Volume per atom and density in a set of crystals with the rock-salt structure that contain arsenic

We calculated the volume per atom and density of 7 crystals with the rock-salt structure that contain arsenic with SCAN, using VASP 6.6.1, and the results are collected in the table. The mean atomic mass comes straight from the formula and is not an outcome of the calculations.

```
crystal,mean atomic mass (u),volume per atom (Å³),density (g/cm³)
NbAs,84,18.085,7.705
GaAs,72,18.803,6.387
AlAs,51,18.101,4.674
YAs,82,24.584,5.533
ZrAs,83,20.169,6.840
ScAs,60,20.489,4.858
LaAs,107,29.635,5.991
```

The density and the mean atomic mass tend to move together. A higher density usually comes with a higher mean atomic mass, but not in every case. The tendency does not always hold. For ZrAs the density is 6.840 g/cm³, for LaAs it is 5.991 g/cm³. The mean atomic mass of ZrAs is 83 u, which is lower than the 107 u of LaAs. One might expect LaAs to be denser than ZrAs, given its heavier atoms. They occupy more space, however (29.635 Å³ per atom compared with 20.169 Å³), and because density is mean atomic mass over volume per atom, that is enough to make LaAs the less dense crystal. The density spans from 4.674 g/cm³ for AlAs up to 7.705 g/cm³ for NbAs.